Table of densities of states near the Fermi level for crystals of space group I4mm

We calculated the densities of states near the Fermi level of 10 crystals of space group I4mm with PBEsol in CP2K 2026.2. The table collects the results. Before the calculations, each structure was relaxed with r2SCAN. Mean atomic masses are obtained from the formulas alone and are not results of the calculations.

| crystal | mean atomic mass (u) | DOS within 0.2 eV of the Fermi level (states/eV per atom) |
|---|---|---|
| ZrAlMoN3 | 42.70 | 0.43 |
| SrAg2BiP | 108.66 | 0.43 |
| SrMnInO4 | 45.91 | 0.29 |
| SrAuSi3 | 73.77 | 0.25 |
| ZrVMoN3 | 46.69 | 0.45 |
| ZrHfMoN3 | 67.95 | 0.45 |
| Ti3Al2Cu2 | 46.38 | 0.69 |
| SrPtGe3 | 100.12 | 0.32 |
| Nb2AlCN2 | 42.14 | 0.27 |
| CdCu2SnO4 | 52.78 | 0.39 |

Across the table, the mean atomic mass gives no clear indication of the density of states near the Fermi level. Among these crystals, Ti3Al2Cu2 has the highest density of states near the Fermi level, at 0.69 states/eV per atom, and SrAuSi3 the lowest density of states near the Fermi level, at 0.25 states/eV per atom.